Calculated change in volume per atom and distance to the site's neighbours for tin-doped crystals that contain oxygen

We ran r2SCAN calculations in VASP for 18 tin-doped crystals that contain oxygen, and the table gives their change in volume per atom and distance to the site's neighbours.

```
crystal	crystal structure	defect	change in volume (%)	mean distance to neighbours (Å)
BiVO4	I4_1/a	Sn-doped, cell of 24 atoms	-2.6	2.3618
Cu2O	Pn-3m	Sn-doped, cell of 24 atoms	4.4	2.2810
Mg2Al3GaO8	Cm	Sn-doped, cell of 28 atoms	5.2	2.2544
GaHO2	Pmn2_1	Sn-doped, cell of 32 atoms	5.6	2.1662
CsSbO3	cubic perovskite	Sn-doped, cell of 40 atoms	0.9	2.1486
Pb3O4	Pbam	Sn-doped, cell of 28 atoms	-1.6	2.1138
ScAlIn2O6	R3	Sn-doped, cell of 40 atoms	3.5	2.0913
Sc2Si2O7	Fd-3m	Sn-doped, cell of 44 atoms	1.2	2.0869
Cr2O3	R-3c	Sn-doped, cell of 40 atoms	2.5	2.0643
LaCrO3	R-3c	Sn-doped, cell of 40 atoms	2.8	2.0459
NbPO5	P4/nmm	Sn-doped, cell of 28 atoms	0.2	2.0299
SiGeO4	P-42_1m	Sn-doped, cell of 24 atoms	4.0	1.9994
Na3SbO4	P-43n	Sn-doped, cell of 32 atoms	0.3	1.9675
VMnCuO4	Cmcm	Sn-doped, cell of 28 atoms	1.9	1.9589
KNa2AsO4	I-42m	Sn-doped, cell of 32 atoms	3.2	1.9579
YVO4	I4_1/amd	Sn-doped, cell of 36 atoms	2.5	1.9292
TaVO5	P4/nmm	Sn-doped, cell of 28 atoms	2.0	1.9243
SiO2	P3_221	Sn-doped, cell of 27 atoms	4.3	1.9225
```

The largest change in volume per atom in the table belongs to Sn-doped GaHO2, at 5.6 %. At the other end is Sn-doped BiVO4, with −2.6 %. For these crystals, the change in volume per atom and the distance to the site's neighbours show no evident connection.